Mean nearest-neighbour distance, formation energy and density across crystals that contain titanium

The table lists mean nearest-neighbour distance, formation energy and density for 14 crystals that contain titanium. All values were calculated with PET-MAD-S 1.6 in UPET 0.3.1.

| crystal | mean nearest-neighbour distance (Å) | formation energy (eV/atom) | density (g/cm³) |
|---|---|---|---|
| TiNb (I4_1/amd) | 2.85 | 0.0643 | 6.591 |
| TiAl2Ag (P3m1) | 2.75 | -0.0420 | 5.270 |
| Ti2Mo3 (C2/m) | 2.69 | -0.1135 | 7.982 |
| TiTaSi2 (Pmm2) | 2.59 | -0.3766 | 7.769 |
| TiVSi3Ge (C2) | 2.51 | -0.4022 | 5.204 |
| ZrTiH2 (Pm) | 1.92 | -0.4052 | 5.093 |
| ZrHfTiWSi8 (P2) | 2.57 | -0.4061 | 6.752 |
| Ti3TaSi4 (Pmmm) | 2.59 | -0.4544 | 6.144 |
| TiTaSi4 (F222) | 2.53 | -0.5114 | 6.700 |
| ScTiH4 (R-3m) | 1.94 | -0.6034 | 3.333 |
| Ti2GaC (R-3m) | 2.29 | -0.8746 | 5.406 |
| Ti3InN4 (Pm-3m) | 2.18 | -1.2587 | 6.300 |
| HfTiN (Cmmm) | 2.13 | -1.4142 | 9.642 |
| Cs2TiF6 (P-3m1) | 2.15 | -3.5802 | 4.326 |

Formation energy and mean nearest-neighbour distance go together, as a rule. A higher formation energy mostly comes with a larger mean nearest-neighbour distance. ZrTiH2 and Ti2GaC go against this. ZrTiH2 has the higher formation energy (-0.4052 eV/atom against -0.8746 eV/atom) but the smaller mean nearest-neighbour distance (1.92 Å against 2.29 Å). TiVSi3Ge and Ti3TaSi4 are another exception. TiVSi3Ge has the higher formation energy, -0.4022 eV/atom against -0.4544 eV/atom. Yet its mean nearest-neighbour distance is smaller, 2.51 Å against 2.59 Å. TiVSi3Ge and ZrTiH2 have nearly the same formation energy, -0.4022 eV/atom and -0.4052 eV/atom. Their mean nearest-neighbour distance differs clearly, 2.51 Å against 1.92 Å. TiNb has the largest mean nearest-neighbour distance in the table, 2.85 Å. ZrTiH2 has the smallest mean nearest-neighbour distance, 1.92 Å.